This table holds calculated maximum atomic spin moments for 18 crystals that contain iron, obtained with LDA (VWN) in FLEUR MaX-R8.1. Before these calculations, the crystal structures were relaxed with PBEsol. Unlike the other columns, the mean atomic mass was fixed by the formula alone.

| crystal | structure | max. spin moment of an atom (μB) | mean atomic mass (u) |
|---|---|---|---|
| Y3FeCu | P6_3/m | 0.00 | 77.22 |
| Fe3W | Cu3Au type | 0.45 | 87.84 |
| AlFe | CsCl type | 0.68 | 41.41 |
| FeGe | P6/mmm | 1.27 | 64.24 |
| ZrFe2 | cubic Laves | 1.57 | 67.64 |
| Fe3Sn | P6_3/mmc | 2.14 | 71.56 |
| Mn3Fe3Sn2 | P4mm | 2.16 | 71.22 |
| FeCo2Ni | Pmm2 | 2.31 | 58.10 |
| SrFeO3 | cubic perovskite | 2.65 | 38.29 |
| Fe2Ni3Pd3 | Pm | 2.71 | 75.88 |
| Sr2FeMoSe6 | Fm-3m | 2.73 | 80.09 |
| FeCoNiPt | Pmm2 | 2.83 | 92.14 |
| Fe2Ni5Pd4Pt | Pm | 2.97 | 85.49 |
| FeNiPdPt | Pmmm | 3.08 | 104.01 |
| FePd3 | Cu3Au type | 3.22 | 93.78 |
| KFeF3 | P4/mmm | 3.49 | 30.39 |
| FeO | rock salt | 3.56 | 35.92 |
| AlFeBi2O6 | R-3 | 3.86 | 59.68 |

The smallest maximum atomic spin moment in the table belonged to Y3FeCu (0.00 μB), the largest to AlFeBi2O6 (3.86 μB). The mean atomic mass and the maximum atomic spin moment did not appear to be related in any clear way here.